### Aluminium-doped crystals: distance to the site's neighbours and change in volume per atom

For 11 aluminium-doped crystals, the distance to the site's neighbours and change in volume per atom were calculated with PBEsol, using the unnamed plane-wave code, and are collected in the table that follows.

| crystal | crystal structure | defect | mean distance to neighbours (Å) | change in volume (%) |
|---|---|---|---|---|
| ThCoSn | P-62m | Al-doped, cell of 27 atoms | 2.994 | −0.990 |
| Ti10Si3Ge3 | P-62m | Al-doped, cell of 32 atoms | 2.748 | 0.814 |
| Ti8Si7Ge | Pmmm | Al-doped, cell of 32 atoms | 2.737 | 0.331 |
| Mg3Ni3As4 | P-43m | Al-doped, cell of 30 atoms | 2.685 | −0.538 |
| CsGeBr3 | R3m | Al-doped, cell of 35 atoms | 2.596 | −1.881 |
| W2Mo3Si3 | Ibam | Al-doped, cell of 32 atoms | 2.582 | 0.529 |
| Ti3Co3SiGe2 | P-6 | Al-doped, cell of 27 atoms | 2.545 | 0.356 |
| Si3As4 | P31c | Al-doped, cell of 28 atoms | 2.470 | 0.344 |
| Si4Sn | R3m | Al-doped, cell of 40 atoms | 2.439 | 0.425 |
| Rb2SnCl6 | Fm-3m | Al-doped, cell of 36 atoms | 2.314 | −2.158 |
| Si3GeO8 | Immm | Al-doped, cell of 48 atoms | 1.865 | −0.307 |

Of the crystals in the table, Al-doped Ti10Si3Ge3 has the largest change in volume per atom, at 0.814 %, and Al-doped Rb2SnCl6 the smallest, at −2.158 %. No consistent connection between the change in volume per atom and the distance to the site's neighbours can be discerned in these data. The mean change in volume per atom is 0.356 % among the 7 crystals that contain silicon and −1.392 % among the rest.